### Point defects in crystals that contain cobalt: change in volume per atom and distance to the site's neighbours

Values for change in volume per atom and distance to the site's neighbours of 10 point defects in crystals that contain cobalt come from PBEsol calculations run in the unnamed plane-wave code.

```
crystal,crystal structure,defect,change in volume (%),mean distance to neighbours (Å)
MnCo2Ge,Heusler,"Cu-doped, cell of 32 atoms",-0.5,2.47
TiAlCo2,Heusler,"Fe-doped, cell of 32 atoms",-0.2,2.49
Co,hcp,"Mn-doped, cell of 36 atoms",0.3,2.47
CoPtSi2,Pmn2_1,"Ag-doped, cell of 32 atoms",0.4,2.59
Co3Ni2Si10,C2/m,"Al-doped, cell of 45 atoms",0.5,2.37
Co5Cu,Pmn2_1,10% Fe,0.6,2.47
Fe7Co4Ni3,P4/mmm,14.3% Zn,0.8,2.63
MgCo2,P6_3/mmc,"Pt-doped, cell of 36 atoms",1.5,2.50
Co3PtSi4,Amm2,"Pd-doped, cell of 32 atoms",2.2,2.70
Co2SiGe,P2_1,12.5% Sb,2.8,2.67
```

A larger change in volume per atom usually goes with a larger distance to the site's neighbours. An exception: Al-doped Co3Ni2Si10 has a larger change in volume per atom than Fe-doped TiAlCo2 (0.5 %, -0.2 %), and still its distance to the site's neighbours is smaller (2.37 Å, 2.49 Å). Ag-doped CoPtSi2 and Co5Cu with 10% Fe go against the trend too. The change in volume per atom is larger for Co5Cu with 10% Fe (0.6 % against 0.4 %), but the distance to the site's neighbours of Co5Cu with 10% Fe is smaller (2.47 Å against 2.59 Å). The distance to the site's neighbours ranges from 2.37 Å for Al-doped Co3Ni2Si10 to 2.70 Å for Pd-doped Co3PtSi4.